# Results for crystals of three elements: mean nearest-neighbour distance, band gap, formation energy and elastic constant C12

Below you find the mean nearest-neighbour distance, band gap, formation energy and elastic constant C12 for 11 crystals of three elements. The numbers are calculated values. We used PBE+D3(BJ) in CP2K 2026.2.

```
crystal,mean nearest-neighbour distance (Å),band gap (eV),formation energy (eV/atom),C12 (GPa)
ZnSnN2 (R3m),2.06,0.00,0.101,98
TlSbO2 (P4mm),2.24,1.15,-0.943,76
In2PN (P-4m2),2.31,0.00,0.037,44
LiAlSe2 (R3m),2.36,0.84,-0.958,35
GeSn2C (P-4m2),2.38,0.00,0.697,37
GeSeS (P3m1),2.49,0.00,-0.250,40
LiAgS (half-Heusler),2.55,0.60,-0.747,48
MgAl2As2 (R-3m),2.56,0.00,-0.310,33
Cd2AsCl (R3m),2.63,0.00,-0.372,44
MgCuSn (half-Heusler),2.69,0.00,-0.110,43
MgAuSn (half-Heusler),2.80,0.00,-0.386,57
```

The highest elastic constant C12 belongs to ZnSnN2 (98 GPa). The lowest elastic constant C12 belongs to MgAl2As2 (33 GPa). The elastic constant C12 and the mean nearest-neighbour distance do not follow each other in any clear way in this set.

As a rule, band gaps calculated with PBE+D3(BJ) fall short of measured band gaps.